## Hafnium-doped crystals: distance to the site's neighbours, substitution energy and change in volume per atom

Below are the distance to the site's neighbours, substitution energy and change in volume per atom of 13 hafnium-doped crystals. We calculated them with PET-MAD-S 1.6, using UPET.

| crystal | crystal structure | defect | mean distance to neighbours (Å) | substitution energy (eV) | change in volume (%) |
|---|---|---|---|---|---|
| KIn4 | I4/mmm | Hf-doped, cell of 25 atoms | 3.8640 | 3.0 | -0.074 |
| Nb | bcc | Hf-doped, cell of 32 atoms | 2.9382 | 0.1 | 0.606 |
| NbRu3 | Cu3Au type | Hf-doped, cell of 32 atoms | 2.7814 | -0.3 | 0.495 |
| TaNbC2 | P-6m2 | Hf-doped, cell of 32 atoms | 2.1972 | -0.6 | 0.621 |
| TiNbAl5Cu | P4/mmm | Hf-doped, cell of 32 atoms | 2.8686 | 0.3 | 1.127 |
| TiAl2 | I4_1/amd | Hf-doped, cell of 24 atoms | 2.8624 | 0.2 | 1.433 |
| Zr2CN | P4/mmm | Hf-doped, cell of 32 atoms | 2.3007 | 0.0 | -0.232 |
| ZrTaN2 | P-6m2 | Hf-doped, cell of 36 atoms | 2.2644 | 0.1 | -0.233 |
| ZrTiN2 | P-6m2 | Hf-doped, cell of 36 atoms | 2.2289 | -0.1 | -0.241 |
| TiCo6W | P4/mmm | Hf-doped, cell of 32 atoms | 2.5722 | 0.4 | 1.304 |
| TiO2 | I4_1/amd | Hf-doped, −1% biaxial strain in the (001) plane, cell of 30 atoms | 2.0444 | -0.9 | 2.168 |
| TaB2 | P6/mmm | Hf-doped, +0.75% biaxial strain in the (0001) plane, cell of 24 atoms | 2.4592 | -1.4 | 0.797 |
| Zr5Te4 | I4/m | Hf-doped, cell of 27 atoms | 2.9876 | 0.5 | -0.384 |

Hf-doped KIn4 has the highest substitution energy in the table, at 3.0 eV. Hf-doped TaB2 has the lowest substitution energy, at -1.4 eV. Crystals with a higher substitution energy tend to have a larger distance to the site's neighbours as well. The rule is not strict. Hf-doped ZrTaN2 and Hf-doped NbRu3 break the pattern. With 0.1 eV against -0.3 eV, Hf-doped ZrTaN2 has the higher substitution energy. Its distance to the site's neighbours of 2.2644 Å is smaller than the 2.7814 Å of Hf-doped NbRu3. The mean substitution energy is -0.6 eV for the 3 crystals that contain tantalum, and 0.3 eV for the rest. The defect energies are for neutral defects. Atoms added or removed come from, or go to, the pure elements.